Computed ionisation energy and electron affinity for films with (0001) faces

Each row of the table belongs to one of 9 films with (0001) faces and gives ionisation energy and electron affinity, calculated with HSE06 in VASP 6.6.1. All structures come from an earlier relaxation with PBEsol, a different method.

| crystal | crystal structure | film | ionisation energy (eV) | electron affinity (eV) |
|---|---|---|---|---|
| Na3Sb(0001) | P6_3/mmc | 14.2 Å | 3.168 | 2.0 |
| Ge(0001) | P6_3/mmc | 19.7 Å, H-capped | 4.599 | 3.8 |
| Te(0001) | P3_121 | 6.0 Å | 5.606 | 4.7 |
| Si3N4(0001) | P6_3/m | 4.4 Å | 6.626 | 4.2 |
| Li3Bi(0001) | P6_3/mmc | 12.7 Å | 3.261 | 2.1 |
| GeO2(0001) | P3_221 | 9.5 Å | 9.571 | 4.4 |
| Na3Bi(0001) | P6_3/mmc | 14.4 Å | 3.101 | 2.6 |
| SiO2(0001) | P3_221 | 7.3 Å | 9.692 | 4.3 |
| GdCl3(0001) | P6_3/m | 8.1 Å | 9.072 | 2.7 |

Te(0001) shows the largest electron affinity here (4.7 eV), Na3Sb(0001) the smallest (2.0 eV). As a rule, a higher ionisation energy goes with a larger electron affinity in this table. Against the trend, the electron affinity of SiO2(0001) (4.3 eV) is smaller than that of Te(0001) (4.7 eV), even though the ionisation energy of SiO2(0001) is higher, 9.692 eV against 5.606 eV.